Films with (010) faces: band gap and ionisation energy

For 10 films with (010) faces, we calculated band gap and ionisation energy with r2SCAN, using the unnamed code. The results are given in the following table.

| crystal | crystal structure | film | band gap (eV) | ionisation energy (eV) |
|---|---|---|---|---|
| TiGeO4(010) | Cmmm | 12.9 Å | 1.797 | 8.1 |
| Cd2SiO4(010) | Pbam | 14.6 Å | 1.107 | 5.3 |
| Al2GaIn3N6(010) | Cm | 14.9 Å | 1.057 | 5.2 |
| SrS3(010) | Aea2 | 16.1 Å | 1.494 | 5.1 |
| NaLi2Sc3N3Cl3(010) | Cm | 15.0 Å | 3.219 | 5.1 |
| SiSn(010) | Cm | 8.4 Å, H-capped | 1.196 | 4.7 |
| Sn2Te5(010) | C2/m | 10.7 Å | 0.522 | 4.7 |
| Li2O(010) | Pnma | 7.7 Å | 3.080 | 4.1 |
| HfO2(010) | P2_1/c | 10.4 Å | 2.284 | 3.8 |
| YSc2N3(010) | C2/m | 9.9 Å | 0.964 | 3.0 |

The band gap ranges from 0.522 eV for Sn2Te5(010) to 3.219 eV for NaLi2Sc3N3Cl3(010). Comparing the ionisation energy with the band gap across the table reveals no consistent pattern.